**Ionisation energy and minimum direct gap in films with (100) faces from calculations**

This table lists the ionisation energy and minimum direct gap of 16 films with (100) faces. The values were calculated with PBE+D3(BJ) in CP2K 2026.2. These calculations start from structures that had already been relaxed with PBE.

```
crystal,crystal structure,film,ionisation energy (eV),minimum direct gap (eV)
SnSiO4(100),P2_1,4.6 Å,7.979,2.84
CsLiTeO4(100),I-4,12.1 Å,6.606,2.71
Al5P4N(100),Imm2,3.7 Å,5.990,2.49
Ag2IBr(100),P4/nmm,4.3 Å,5.691,2.04
LaLuS3(100),P2_1/m,13.7 Å,5.507,2.15
ZnGeN2(100),Pna2_1,13.8 Å,5.491,1.01
Al2InAs2P(100),Imm2,6.1 Å,5.361,0.69
Mg2ZnO3(100),C2/m,6.4 Å,5.305,2.36
Zn5TeSe2S2(100),I-4m2,4.0 Å,5.223,1.79
Na4AgCl5(100),Immm,6.0 Å,4.979,1.57
Cu2GeSe3(100),Imm2,4.0 Å,4.760,0.65
Al2In3Sb3As2(100),Imm2,8.9 Å,4.729,0.74
AlIn4P5(100),I-4,9.3 Å,4.378,1.15
Na2Ag2TeO(100),Cmm2,16.3 Å,4.238,1.58
LaCuSO(100),P4/nmm,6.0 Å,3.625,1.53
BaCdSbF(100),P4/nmm,9.3 Å,3.147,0.80
```

The table spans values of the minimum direct gap from 0.65 eV to 2.84 eV. The top value is found for SnSiO4(100). The bottom value is found for Cu2GeSe3(100). In most cases, a higher ionisation energy goes with a larger minimum direct gap. The trend does not hold for Al2InAs2P(100) and Na2Ag2TeO(100). Al2InAs2P(100) has an ionisation energy of 5.361 eV, while Na2Ag2TeO(100) has 4.238 eV. However, Al2InAs2P(100) has a minimum direct gap of 0.69 eV, which is smaller than the 1.58 eV of Na2Ag2TeO(100). The 3 crystals that contain indium have a mean minimum direct gap of 0.86 eV. The other crystals have a mean minimum direct gap of 1.81 eV.